Shear modulus, volume per atom, minimum optical phonon frequency and elastic constant C44 of crystals that contain vanadium

The table below lists the shear modulus, volume per atom, minimum optical phonon frequency and elastic constant C44 of 17 crystals that contain vanadium. All values were calculated with MACE-MPA-0 in MACE 0.3.16.

```
crystal      structure  shear modulus (GPa)  volume per atom (Å³)  min. optical phonon at Γ (cm⁻¹)  C44 (GPa)
Rb4VS4           P-43m                 4.36                  32.5                             20.9        2.3
TiVSi     half-Heusler                15.82                  17.5                            205.3       19.2
Hf2VNi          P4/mmm                49.02                  17.0                             70.1       44.6
Zr2V3Mn           R-3m                40.72                  16.0                            124.4       37.4
VRuGe2         Heusler                19.05                  14.2                             59.3        8.2
Sr3VMoO7          I4mm                58.78                  13.7                             64.7       56.0
V2FeW          Heusler                85.58                  13.4                            199.5       81.1
Ta3VC2        P6_3/mmc                80.38                  13.4                             26.4       62.9
V6NiSi            Pm-3                75.24                  12.6                            105.7       71.8
V8CN            P4/mmm                26.78                  12.5                             76.4       15.4
VSi2B              R3m                38.52                  11.9                            167.6       49.9
VMnP            P4/nmm                70.88                  11.8                            116.9       91.8
La2VAlO6        P4/mmm                85.82                  11.7                             38.9       84.2
ZrHf2VN4          P3m1               136.59                  11.1                             84.8      111.3
Nb4VC2N3         P-6m2               139.68                  10.8                             88.0      102.5
Ta5V5N12          P321               117.29                  10.3                             65.9      102.9
VWC2             P-3m1               212.32                  10.0                            148.3      215.1
```

The lowest shear modulus in this set, 4.36 GPa, belongs to Rb4VS4, and the highest shear modulus, 212.32 GPa, belongs to VWC2. As a rule, crystals with a higher elastic constant C44 are seen to have a higher shear modulus as well, although there are exceptions. The trend does not hold everywhere. Compared with V2FeW, VMnP has a higher elastic constant C44 (91.8 GPa against 81.1 GPa), but its shear modulus is lower (70.88 GPa against 85.58 GPa). The table can be split into the 4 crystals that contain carbon and the rest. The mean shear modulus is 114.79 GPa for the first group and 61.36 GPa for the second.